The table lists the mean nearest-neighbour distance and density of states near the Fermi level of 7 crystals that contain titanium, calculated with HSE12 in the unnamed plane-wave code. Unlike the other columns, the mean atomic mass is obtained directly from the formula and not from the calculations.

```
crystal  structure  mean atomic mass (u)  mean nearest-neighbour distance (Å)  DOS within 0.2 eV of the Fermi level (states/eV per atom)
TiNbAl4       Amm2                  41.5                                2.698                                                      0.287
TiAlCu2     P4/mmm                  50.5                                2.596                                                      0.350
TiTaAl4       Amm2                  56.1                                2.700                                                      0.300
TiCu4Ru      F-43m                  67.2                                2.511                                                      0.567
TiAlAg2     P4/mmm                  72.6                                2.797                                                      0.343
TiPd          Pmma                  77.1                                2.714                                                      0.713
TiCu4Ir      F-43m                  82.4                                2.505                                                      0.616
```

The density of states near the Fermi level is highest for TiPd, at 0.713 states/eV per atom, and lowest for TiNbAl4, at 0.287 states/eV per atom. Where the mean atomic mass is higher, the density of states near the Fermi level is mostly higher too.

Although TiTaAl4 has a higher mean atomic mass than TiAlCu2 (56.1 u and 50.5 u), its density of states near the Fermi level of 0.300 states/eV per atom is lower than the 0.350 states/eV per atom of TiAlCu2. The mean density of states near the Fermi level is 0.320 states/eV per atom for the 4 crystals that contain aluminium and 0.632 states/eV per atom for the rest.